# Calculated electron affinity, ionisation energy and band gap of films with (100) faces

Using revPBE calculations run in GPAW, the electron affinity, ionisation energy and band gap were determined for 7 films with (100) faces. The results are shown below. The crystal structures were not relaxed with the method used for the properties but, in a preceding step, with PBE.

```
crystal            crystal structure                    film  electron affinity (eV)  ionisation energy (eV)  band gap (eV)
Al2O3(100)                      C2/m                  11.6 Å                   2.427                    6.81          4.379
ZrO2(100)                   P4_2/nmc                   3.6 Å                   2.490                    6.11          3.620
Li3AgBrCl3(100)                 I4mm                  12.9 Å                   2.974                    5.66          2.688
Ga4SbAsP2(100)                     –  8 Å, Sb at the surface                   3.629                    5.10          1.475
Al4Ga2Sb3As3(100)                  –  8 Å, Sb at the surface                   3.929                    4.56          0.632
ZnGeN2(100)                   Pna2_1                   8.3 Å                   4.311                    5.43          1.123
AlGa2P2N(100)                   Imm2                   7.3 Å                   4.486                    5.01          0.528
```

The two ends of the range in band gap are marked by Al2O3(100), with 4.379 eV, and by AlGa2P2N(100), with 0.528 eV. In these crystals, a larger band gap generally goes along with a smaller electron affinity. A counterexample is provided by ZnGeN2(100), whose band gap of 1.123 eV is larger than the 0.632 eV of Al4Ga2Sb3As3(100), while its electron affinity of 4.311 eV is larger than that of Al4Ga2Sb3As3(100), which is 3.929 eV. The 3 crystals that contain gallium have a mean band gap of 0.878 eV, while the mean for the remaining crystals is 2.953 eV.